Using VASP, PBE calculations were carried out for 8 crystals of space group P-42m. The table holds their calculated bulk modulus and effective electron mass.

```
crystal,bulk modulus (GPa),electron mass (mₑ)
B4Sb2AsP,117.76,0.3
ScAl2InN4,158.15,0.3
ZnCdHg2S4,55.51,0.1
Zr2HfSnO8,211.24,0.9
ScAlGa2N4,163.51,0.3
Zn6BeCdS8,69.65,0.2
Mg2ZnCdSe4,47.87,0.1
CaZn6CdS8,61.81,0.2
```

Across the table, the bulk modulus ranged from 47.87 GPa for Mg2ZnCdSe4 to 211.24 GPa for Zr2HfSnO8. The bulk modulus mostly rose with the effective electron mass across the table. The 4 crystals that contain cadmium had a mean bulk modulus of 58.71 GPa. The others had a mean of 162.66 GPa.